Listed here are 9 point defects in crystals that contain silicon together with their maximum shift of a host atom, maximum gap near the Fermi level and defect formation energy, which were computed with PBEsol using GPAW.

| crystal | crystal structure | defect | max. shift of a host atom (Å) | max. gap near the Fermi level (eV) | defect formation energy (eV) |
|---|---|---|---|---|---|
| Mg3ZnSiGeO8 | P3m1 | O vacancy (site 3 of 4), cell of 27 atoms | 0.1 | 2.313 | 5.9 |
| ZrPtSi | half-Heusler | Cu interstitial, cell of 25 atoms | 0.1 | 0.563 | 1.3 |
| SiGe | Cm | Ge-on-Si antisite (next to 3 Ge and 1 Si), cell of 36 atoms | 0.0 | 0.396 | 0.0 |
| SiC | P6_3mc | C interstitial, cell of 33 atoms | 0.9 | 0.274 | 7.2 |
| Si7Ge | Cm | Si-on-Ge antisite, cell of 32 atoms | 0.0 | 0.270 | -0.1 |
| Si5Ge | Imm2 | Ge interstitial, cell of 31 atoms | 0.2 | 0.421 | 3.4 |
| TiSi4C5 | R3m | C interstitial, cell of 41 atoms | 0.4 | 0.599 | 1.5 |
| SiGeSn2C4 | P-4m2 | Ge-on-Si antisite, cell of 32 atoms | 0.1 | 1.195 | 1.1 |
| SiGeO4 | C222_1 | O vacancy (site 1 of 2), cell of 23 atoms | 0.5 | 4.320 | 3.8 |

The defect formation energy ranges from -0.1 eV for the Si-on-Ge antisite in Si7Ge up to 7.2 eV for the C interstitial in SiC. There is a general tendency for the defect formation energy to be higher in crystals whose maximum shift of a host atom is larger. The tendency does not hold for every pair. The C interstitial in TiSi4C5 has the larger maximum shift of a host atom (0.4 Å against 0.1 Å for the O vacancy in Mg3ZnSiGeO8), yet its defect formation energy of 1.5 eV is lower than that of the O vacancy in Mg3ZnSiGeO8, at 5.9 eV.

Only neutral defects are treated, and the energies assume that atoms are exchanged with the pure elements.